For 9 crystals of the Cu3Au type, lattice parameter a, density and formation energy were calculated with SCAN, using VASP. The results are collected below.

```json
[
  {"crystal": "K3Sr", "a (Å)": 6.531, "density (g/cm³)": 1.2, "formation energy (eV/atom)": 0.113},
  {"crystal": "Rb3Sr", "a (Å)": 6.864, "density (g/cm³)": 1.8, "formation energy (eV/atom)": 0.128},
  {"crystal": "Cs3Sr", "a (Å)": 7.234, "density (g/cm³)": 2.1, "formation energy (eV/atom)": 0.137},
  {"crystal": "AlCu3", "a (Å)": 3.619, "density (g/cm³)": 7.6, "formation energy (eV/atom)": -0.252},
  {"crystal": "Nb3Sn", "a (Å)": 4.221, "density (g/cm³)": 8.8, "formation energy (eV/atom)": -0.176},
  {"crystal": "HgSb3", "a (Å)": 4.730, "density (g/cm³)": 8.9, "formation energy (eV/atom)": 0.304},
  {"crystal": "Ag3Rh", "a (Å)": 4.009, "density (g/cm³)": 11.0, "formation energy (eV/atom)": 0.244},
  {"crystal": "Rh3Ru", "a (Å)": 3.769, "density (g/cm³)": 12.7, "formation energy (eV/atom)": 0.047},
  {"crystal": "RhRu3", "a (Å)": 3.754, "density (g/cm³)": 12.7, "formation energy (eV/atom)": 0.093}
]
```

A higher density tends to come with a smaller lattice parameter a. Ag3Rh and AlCu3 go against this. Ag3Rh has the higher density (11.0 g/cm³ against 7.6 g/cm³), yet its lattice parameter a, 4.009 Å, is larger than that of AlCu3, 3.619 Å. Cs3Sr and K3Sr also run against the trend. The density of Cs3Sr is higher (2.1 g/cm³ against 1.2 g/cm³), but the lattice parameter a of Cs3Sr, 7.234 Å, is larger than the 6.531 Å found for K3Sr. The largest lattice parameter a belongs to Cs3Sr with 7.234 Å, the smallest lattice parameter a to AlCu3 with 3.619 Å. The mean lattice parameter a is 6.876 Å among the 3 crystals that contain strontium and 4.017 Å among the others.